This table holds 12 point defects in crystals that contain manganese. Its columns give the maximum gap near the Fermi level and maximum atomic spin moment. All values came from HSE06 calculations in VASP. A prior relaxation with PBEsol supplied the crystal structures.

| crystal | crystal structure | defect | max. gap near the Fermi level (eV) | max. spin moment of an atom (μB) |
|---|---|---|---|---|
| MnGeP2Se6 | – | Se-on-P antisite, sheet, cell of 30 atoms | 1.13 | 4.304 |
| K6MnSe4 | P6_3mc | Se vacancy (7-fold site), cell of 43 atoms | 1.47 | 4.439 |
| K2MnS2 | Ibam | 25% Ba | 1.70 | 4.059 |
| BaLa2MnS5 | I4/mcm | Lu-doped, cell of 36 atoms | 1.74 | 4.274 |
| MnH2O2 | – | O vacancy, sheet, cell of 34 atoms | 1.75 | 4.598 |
| MnS | R-3m | S vacancy, cell of 27 atoms | 2.08 | 4.401 |
| Ba2MnMoO6 | Fm-3m | 16.7% N | 2.09 | 3.700 |
| MnGeO3 | R-3 | Bi-doped, cell of 40 atoms | 2.27 | 4.545 |
| Ca2Mn3O8 | C2/m | Cr-doped, cell of 26 atoms | 2.76 | 2.980 |
| CsKMnH6 | F-43m | Cs vacancy, cell of 35 atoms | 4.15 | 3.215 |
| MnNi3F8 | P2/m | Mn-on-Ni antisite (site 1 of 2), cell of 24 atoms | 4.24 | 4.614 |
| Mn3NiF8 | P2/m | Ni-on-Mn antisite (site 2 of 2), cell of 24 atoms | 4.34 | 4.645 |

In these crystals, the maximum atomic spin moment did not follow the maximum gap near the Fermi level in any clear way.